## Calculated band gaps for crystals that contain arsenic

For 18 crystals that contain arsenic I calculated the band gaps with HSE06@PBE, using GPAW. The results are in the table. Structure relaxation was done earlier, with PBEsol. The mean atomic mass needs no calculation beyond the formula itself.

\begin{tabular}{lrr}
\hline
crystal & band gap (eV) & mean atomic mass (u) \\
\hline
Li6SbAsO8 (P2) & 5.116 & 23 \\
Al2BAsP2 (I-4m2) & 1.426 & 34 \\
Al3Ga3AsP5 (P3m1) & 1.976 & 43 \\
Al4As3P (Pmm2) & 1.964 & 45 \\
Al5As4P (Imm2) & 2.073 & 47 \\
B4SbAs3 (Cm) & 1.468 & 49 \\
Al5In2SbAsP5 (Cm) & 1.559 & 51 \\
B8Sb4As3P (I-4m2) & 1.345 & 52 \\
Al3Ga3As4P2 (Cm) & 2.043 & 54 \\
Al4Ga2As5P (P3m1) & 1.804 & 54 \\
AlAgAs2P2 (C2) & 1.657 & 58 \\
NaSrAs (P-62m) & 1.651 & 62 \\
Al5Sb3As2 (Imm2) & 1.545 & 65 \\
Al2Ga2SbAs3 (C2) & 1.474 & 67 \\
Ga8SbAs6P (Pmm2) & 1.102 & 73 \\
AlGa4InAs6 (R3) & 1.066 & 73 \\
Ga6Sb2As3P (P1) & 0.955 & 76 \\
Al2Ga2Sb3As (Fmm2) & 0.894 & 79 \\
\hline
\end{tabular}

As a rule in this table, a larger band gap goes together with a lower mean atomic mass. An exception is Al3Ga3As4P2: its band gap is larger than that of Al2BAsP2 (2.043 eV against 1.426 eV), yet its mean atomic mass is higher (54 u against 34 u). Likewise, AlAgAs2P2 does not follow the trend when set against B4SbAs3: with 1.657 eV its band gap is larger than the 1.468 eV of B4SbAs3, and still its mean atomic mass is higher (58 u vs. 49 u). The band gap ranges from 0.894 eV for Al2Ga2Sb3As to 5.116 eV for Li6SbAsO8.